## Computed band gap, electron affinity and ionisation energy for a set of films with (0001) faces

This table gathers calculated values of the band gap, electron affinity and ionisation energy for 8 films with (0001) faces. All of them come from HSEsol calculations run in VASP. The structures used here were relaxed beforehand with r2SCAN, a separate method from the one used for the properties.

```
crystal       crystal structure              film  band gap (eV)  electron affinity (eV)  ionisation energy (eV)
Y2O3(0001)                P-3m1            11.6 Å          5.575                     1.9                    7.45
GeO2(0001)               P3_221            11.4 Å          5.500                     4.2                    9.72
ScInO3(0001)                R-3             9.6 Å          4.425                     3.0                    7.39
C(0001)                P6_3/mmc   4.1 Å, H-capped          3.877                     0.9                    4.73
Sn3N4(0001)              P6_3/m             8.6 Å          0.952                     5.5                    6.49
Ge(0001)               P6_3/mmc  20.0 Å, H-capped          0.758                     3.8                    4.59
Te(0001)                 P3_121             6.0 Å          0.529                     5.6                    6.10
Na3Bi(0001)            P6_3/mmc            19.2 Å          0.412                     2.8                    3.19
```

- For most pairs of crystals in the table, the one whose band gap is larger also has the higher ionisation energy.
- A counterexample appears with Y2O3(0001) and GeO2(0001): with 5.575 eV against 5.500 eV, Y2O3(0001) has the larger band gap, and still its ionisation energy is lower, at 7.45 eV compared with 9.72 eV.
- If the crystals that contain oxygen are taken separately, their 3 values of band gap average 5.167 eV, whereas the others average 1.306 eV.